### Volume per atom and formation energy of crystals that contain sodium

The table holds 16 crystals that contain sodium. It lists their volume per atom and formation energy. SevenNet was used to compute these with SevenNet-0. Unlike the other values, the mean atomic mass is not computed. It comes from the formula alone.

```
crystal,volume per atom (Å³),formation energy (eV/atom),mean atomic mass (u)
K2Na3Ag3Se4 (Cm),29.3,-0.7690,65.56
Na2MnZnAs2 (P-4m2),20.9,-0.3617,52.69
Na2MnZnSb2 (P-4m2),25.1,-0.2315,68.30
Na8GeSnO6 (P1),16.5,-1.4497,29.45
Na2V3Cl8 (R-3m),24.1,-1.4385,37.11
NaSbS2 (P4/mmm),21.8,-0.5733,52.22
NaNbO2 (P-3m1),12.6,-1.6803,36.97
NaPb2IO6 (Fm-3m),14.3,-0.9614,66.03
NaSrHfNbO6 (F-43m),13.6,-2.9230,47.80
KNaTa2O6 (Amm2),12.9,-2.6877,52.00
NaNbO3 (R-3),13.5,-2.4520,32.78
KNaTiO3 (C2/c),14.9,-2.4935,26.33
Na2HgS2 (I4/mmm),26.5,-0.7742,62.14
Na3Y3Se5S (Cm),25.6,-1.7429,63.55
Na2MgGeO4 (C2/m),10.7,-1.9828,25.86
NaSn2 (I4/mmm),27.9,-0.1541,86.80
```

Crystals with a larger volume per atom mostly have a higher mean atomic mass as well. This is a tendency, not a strict rule. Compare Na8GeSnO6 with KNaTa2O6. The volume per atom is larger for Na8GeSnO6, at 16.5 Å³ against 12.9 Å³. The mean atomic mass of Na8GeSnO6, 29.45 u, is nevertheless lower than that of KNaTa2O6, 52.00 u. K2Na3Ag3Se4 has the largest volume per atom in the table, at 29.3 Å³. Na2MgGeO4 has the smallest, at 10.7 Å³.